Films that contain lead, calculated surface energy, band gap and work function

The table lists the surface energy, band gap and work function of 9 films that contain lead, calculated with PBEsol in VASP 6.6.1.

```
crystal         crystal structure    film  surface energy (J/m²)  band gap (eV)  work function (eV)
PbO2(001)                  rutile   8.5 Å                   1.32           0.00                 6.5
NaPb(110)                  P4/mmm   7.1 Å                   0.44           0.00                 3.2
MgPb(100)                    Pmma  16.0 Å                   0.45           0.00                 3.8
BaPb(001)                    Cmcm  14.4 Å                   0.53           0.00                 3.0
PbBi(010)                  P2_1/m   4.5 Å                   0.30           0.00                 3.8
Pb4SeS3(11-20)               R-3m  10.5 Å                   0.53           0.00                 4.4
Pb3Se2S(100)                 Immm   6.4 Å                   0.61           0.00                 4.4
Pb5Sb(10-10)                  R32   6.9 Å                   0.33           0.00                 3.7
Si5Pb(11-20)                 P3m1   4.0 Å                   0.91           0.00                 4.5
```

The surface energy ranges from 0.30 J/m² for PbBi(010) to 1.32 J/m² for PbO2(001). The work function and the surface energy generally rise together across the table. The tendency does not hold for PbBi(010) and BaPb(001). Although PbBi(010) has the larger work function, 3.8 eV compared with 3.0 eV, its surface energy of 0.30 J/m² is lower than the 0.53 J/m² of BaPb(001).